For 10 crystals that contain silicon, the densities of states near the Fermi level were computed with VASP using r2SCAN+rVV10. The values are collected in the table below. For the structures themselves, a prior relaxation with PBE was used. The column for mean atomic mass stands apart from the others, being derived from the formula rather than calculated.

```
crystal,structure,DOS within 0.2 eV of the Fermi level (states/eV per atom),mean atomic mass (u)
Ta3Si4Ge2,C2,0.35,88.94
ZrTiSi2,Cmmm,0.52,48.82
Ta2NbSiC2,I4mm,0.23,84.49
W2MoSi4Ge2,Cm,0.09,80.14
YRe2SiC,Cmcm,0.42,100.28
ScSi4Sn3,Pm-3m,0.58,64.18
SiGe4Sn5,R3m,0.13,91.22
SiGe2Sn,R3m,0.03,73.01
LaRe2SiC,Cmcm,0.47,110.29
CoPtSiGe,Pmc2_1,0.20,88.68
```

No crystal in the table exceeds ScSi4Sn3 in density of states near the Fermi level (0.58 states/eV per atom), and none falls below SiGe2Sn (0.03 states/eV per atom). The mean atomic mass gives little indication of the density of states near the Fermi level here. A mean density of states near the Fermi level of 0.16 states/eV per atom holds for the 5 crystals that contain germanium, and one of 0.44 states/eV per atom for all other entries.